Net spin moment per atom, work function and density of states near the Fermi level of films that contain chromium

Below are calculated values of the net spin moment per atom, work function and density of states near the Fermi level for 9 films that contain chromium. The method throughout was r2SCAN, run in VASP 6.6.1. The geometries used here come from an earlier relaxation with PBE.

```
crystal	crystal structure	film	net moment per atom (μB)	work function (eV)	DOS within 0.2 eV of the Fermi level (states/eV per atom)
Cr2AsP(010)	–	7 Å, P at the surface	1.50	4.8	0.382
CrAs(010)	–	7 Å, As at the surface	1.51	5.0	0.375
TiCrN2(110)	P4/mmm	4.2 Å	0.76	3.3	0.372
Cr2SbAs(010)	–	7 Å, Sb at the surface	1.55	5.0	0.489
ZrTiCrN3(010)	Imm2	6.6 Å	0.42	3.0	0.350
Mn3Cr2Al5Ge5(100)	–	10 Å, Cr at the surface	0.92	4.6	0.520
CrAu4(110)	I4/m	4.6 Å	0.83	5.1	0.413
Sr2CrO4(001)	I4/mmm	6.4 Å	0.29	3.1	0.490
Ti2CrN3(10-10)	P-3m1	10.4 Å	0.29	3.8	0.394
```

The 3 crystals that contain arsenic have a mean net spin moment per atom of 1.52 μB, against 0.58 μB for the others. By and large, the net spin moment per atom rises with the work function. Crystals whose work function is larger tend to have a net spin moment per atom that is larger. It does not hold for CrAu4(110) against Cr2AsP(010): work function 5.1 eV against 4.8 eV, but net spin moment per atom 0.83 μB against 1.50 μB, so the net spin moment per atom of CrAu4(110) is smaller.